**Table of electron affinity and band gap for films with (11-20) faces**

Listed here are 17 films with (11-20) faces together with their electron affinity and band gap, which were obtained from PW91 calculations in SIESTA. Before these calculations, the structures had been relaxed with PBEsol.

```
crystal,crystal structure,film,electron affinity (eV),band gap (eV)
Sc2O3(11-20),R3m,10.2 Å,1.060,4.1
KNaI2(11-20),R-3m,4.7 Å,1.341,4.0
K4ZnAsP(11-20),R3m,14.1 Å,1.828,0.5
Mg2Zn3Se2S3(11-20),R3m,5.9 Å,2.981,3.0
Cd4HgTe5(11-20),R3m,4.6 Å,3.112,2.1
Si(11-20),P6_3/mmc,"7.7 Å, H-capped",3.261,1.7
Pb5TeSeS3(11-20),R3m,8.6 Å,3.376,1.2
Mg3HgTe3S(11-20),P3m1,8.9 Å,3.399,2.0
GaIn2SbAs2(11-20),P3m1,4.3 Å,3.515,1.5
Al2PN(11-20),P3m1,6.9 Å,3.636,1.6
VGaC2(11-20),P6_3mc,8.3 Å,3.948,0.4
AlInP2(11-20),R3m,8.0 Å,4.021,1.5
In2SbP(11-20),P3m1,6.6 Å,4.239,0.7
Ga2AsN(11-20),P3m1,5.4 Å,4.402,0.6
CdGeN2(11-20),P3m1,6.6 Å,4.806,0.3
AlInSe3(11-20),R3c,6.6 Å,4.872,0.7
AlGa2AsP2(11-20),P3m1,5.9 Å,4.906,0.4
```

With 4.906 eV, AlGa2AsP2(11-20) shows the largest electron affinity in the table, while the smallest electron affinity, 1.060 eV, belongs to Sc2O3(11-20). In most cases, a larger band gap goes together with a smaller electron affinity. This does not hold for Al2PN(11-20) compared with K4ZnAsP(11-20). With a larger band gap, 1.6 eV versus 0.5 eV, Al2PN(11-20) nonetheless has a larger electron affinity, 3.636 eV versus 1.828 eV.